Table of band gap and formation energy for crystals of space group C2/m that contain bromine

This table holds calculated values for 10 crystals of space group C2/m that contain bromine. It gives their band gap and formation energy. PBE+D3(BJ) in VASP 6.6.1 was used.

```
crystal,band gap (eV),formation energy (eV/atom)
NbBr4,0.787,-1.1293
InCuBr4,0.362,-0.7795
Sb4As3Br3,0.000,-0.2261
Bi7Br3,0.000,-0.1875
LaNdBr4,0.000,-2.0792
AlCuBr4,1.230,-0.9361
YCBr,0.000,-1.2635
CrBr2,0.176,-0.8448
GaCuBr4,0.368,-0.7308
Bi4AsSe4Br,0.000,-0.3183
```

Consider AlCuBr4 1.230 eV, GaCuBr4 0.368 eV, InCuBr4 0.362 eV. One element goes down a group from each crystal to the next. The band gap falls every time. No clear tendency connects the formation energy with the band gap in these crystals. The 3 crystals that contain copper have a mean band gap of 0.653 eV. The others have a mean of 0.138 eV.